Calculated Fermi velocity, degree of spin polarisation near the Fermi level and maximum atomic spin moment of crystals that contain cobalt

For 6 crystals that contain cobalt, the table gives Fermi velocity, degree of spin polarisation near the Fermi level and maximum atomic spin moment as calculated with vdW-DF-cx in SIESTA 5.4.2. Before these calculations, all structures had been relaxed with PBEsol.

```
crystal  structure  mean Fermi velocity (×10⁵ m/s)  degree of spin polarisation (%)  max. spin moment of an atom (μB)
FeCo2Ni     P4/mmm                           3.146                               50                             2.552
Co3Ir       P4/mmm                           2.940                               15                             1.586
Co2RhRu       P3m1                           3.620                                5                             1.586
Co2NiCu       Imm2                           2.529                               71                             1.578
CoRu          R-3m                           4.058                                8                             0.408
InCo     CsCl type                           2.698                               24                             0.185
```

The Fermi velocity mostly falls as the degree of spin polarisation near the Fermi level rises: a higher degree of spin polarisation near the Fermi level tends to mean a lower Fermi velocity. One exception is FeCo2Ni. Its degree of spin polarisation near the Fermi level is higher than that of Co3Ir, 50 % against 15 %, but its Fermi velocity is higher, 3.146 ×10⁵ m/s against 2.940 ×10⁵ m/s. Co2NiCu has the highest degree of spin polarisation near the Fermi level, 71 %, and Co2RhRu the lowest, 5 %.